### Table of mean nearest-neighbour distance and Fermi velocity for crystals of two elements

For 12 crystals of two elements, the mean nearest-neighbour distance and Fermi velocity were calculated with PBE+D3 using VASP 6.6.1, and the results are collected below.

```
crystal     structure  mean nearest-neighbour distance (Å)  mean Fermi velocity (×10⁵ m/s)
AgF         rock salt                                2.499                             1.5
Sr3In           Fm-3m                                3.720                             3.6
LaTe        rock salt                                3.216                             6.4
LaS         rock salt                                2.914                             7.1
GaAs        NiAs type                                2.683                             8.1
GaAs        rock salt                                2.675                             9.1
RbBi           P4/mmm                                3.533                             9.4
InTe        rock salt                                3.117                             9.5
BP          NiAs type                                2.160                            10.5
NaPb           P4/mmm                                3.380                            10.6
Al2Cu    antifluorite                                2.476                            11.5
LiPb        CsCl type                                3.042                            13.9
```

LiPb has the highest Fermi velocity in the table, at 13.9 ×10⁵ m/s, and AgF the lowest, at 1.5 ×10⁵ m/s. Sorting the crystals by Fermi velocity does not bring any clear order into the mean nearest-neighbour distance. BP and NaPb have nearly the same Fermi velocity (10.5 ×10⁵ m/s and 10.6 ×10⁵ m/s) but clearly different mean nearest-neighbour distances (2.160 Å and 3.380 Å).